Below are 10 crystals that contain aluminium, each with its elastic constant C44, density, Debye temperature and mean nearest-neighbour distance as calculated with PET-MAD-S 1.6 in UPET 0.3.1.

| crystal | structure | C44 (GPa) | density (g/cm³) | elastic Debye temperature (K) | mean nearest-neighbour distance (Å) |
|---|---|---|---|---|---|
| HfNbAlC | P-3m1 | 129 | 8.36 | 491.2 | 2.38 |
| Al3In4P7 | R3m | 32 | 3.83 | 357.0 | 2.44 |
| AlIn3Sb3As | R3m | 20 | 5.31 | 214.9 | 2.64 |
| SrMg2Al | P4/mmm | 37 | 2.55 | 306.4 | 3.14 |
| HfTaAl4 | F-43m | 106 | 8.01 | 476.1 | 2.72 |
| AlIn2N3 | I-4m2 | 108 | 6.05 | 495.6 | 2.04 |
| TiAl2Cu | P4/mmm | 113 | 4.78 | 517.0 | 2.62 |
| Al3Cu4Ag3 | P3m1 | 40 | 7.55 | 325.2 | 2.63 |
| Al2CS | R-3m | 81 | 3.41 | 842.3 | 2.20 |
| AlInP2 | P-4m2 | 49 | 3.68 | 369.5 | 2.43 |

The Debye temperature ranges from 214.9 K for AlIn3Sb3As up to 842.3 K for Al2CS. Crystals with a higher Debye temperature mostly have a higher elastic constant C44 too. HfNbAlC and Al2CS are one counterexample. The Debye temperature of Al2CS (842.3 K) is higher than that of HfNbAlC (491.2 K), but the elastic constant C44 of Al2CS (81 GPa) is lower than that of HfNbAlC (129 GPa).